Below are the calculated defect formation energy and outward shift of the neighbours of 13 point defects in crystals that contain scandium. The calculations used PET-OMat-S as implemented in UPET 0.3.1.

| crystal | crystal structure | defect | defect formation energy (eV) | mean outward shift of neighbours (Å) |
|---|---|---|---|---|
| Y3Sc2Al3O12 | Ia-3d | Sc-on-Y antisite, cell of 80 atoms | 1.05 | -0.062 |
| ScAl2N3 | P-3m1 | N vacancy (next to 1 Al and 4 Sc), cell of 35 atoms | 3.56 | -0.009 |
| ScAlN2 | P4/mmm | N vacancy (next to 4 Al and 2 Sc), cell of 31 atoms | 3.13 | 0.041 |
| ScAl2P3 | P-6m2 | Al vacancy, cell of 23 atoms | 2.86 | -0.032 |
| Sc4InN5 | C2/m | N vacancy (next to 2 In and 4 Sc), cell of 29 atoms | 2.31 | 0.026 |
| YScTa2O8 | P2 | Y-on-Ta antisite (site 2 of 2), cell of 24 atoms | 4.17 | 0.201 |
| ScZrCu2 | P4/mmm | Zr vacancy, cell of 31 atoms | 1.81 | -0.013 |
| LaScH4 | R-3m | H vacancy (4-fold site), cell of 23 atoms | 1.22 | 0.040 |
| YSc2AlN4 | P2 | Al-on-Y antisite (site 2 of 2), cell of 32 atoms | 1.75 | -0.117 |
| ScAlGa2N4 | P3m1 | Al-on-Ga antisite (site 1 of 2), cell of 32 atoms | -1.81 | -0.054 |
| Sc2AlGaN4 | P4/mmm | N vacancy (next to 1 Al, 1 Ga and 4 Sc), cell of 31 atoms | 2.66 | 0.008 |
| ScAlIn2O6 | R3 | In-on-Al antisite, cell of 40 atoms | 3.88 | 0.181 |
| Ba3Sc2HfO9 | P-3m1 | Hf-on-Sc antisite, cell of 30 atoms | -2.93 | -0.025 |

In outward shift of the neighbours, the table spans from the Al-on-Y antisite in YSc2AlN4, at -0.117 Å, up to the Y-on-Ta antisite in YScTa2O8, at 0.201 Å. On the whole, outward shift of the neighbours and defect formation energy rise together in this table: where the outward shift of the neighbours is larger, the defect formation energy is mostly higher too. A departure from this pattern is seen for the H vacancy in LaScH4 and the Al vacancy in ScAl2P3. Their outward shifts of the neighbours are 0.040 Å and -0.032 Å, so the H vacancy in LaScH4 has the larger outward shift of the neighbours, but the defect formation energies are 1.22 eV and 2.86 eV, so the defect formation energy of the H vacancy in LaScH4 is lower. Likewise, the Hf-on-Sc antisite in Ba3Sc2HfO9 has the larger outward shift of the neighbours when set against the Al-on-Y antisite in YSc2AlN4, at -0.025 Å versus -0.117 Å, while its defect formation energy, at -2.93 eV, is lower than the 1.75 eV of the Al-on-Y antisite in YSc2AlN4. The mean outward shift of the neighbours is 0.074 Å for the 4 crystals that contain oxygen and -0.012 Å for all other entries. The defects are neutral, and their energies are for atoms exchanged with the pure elements.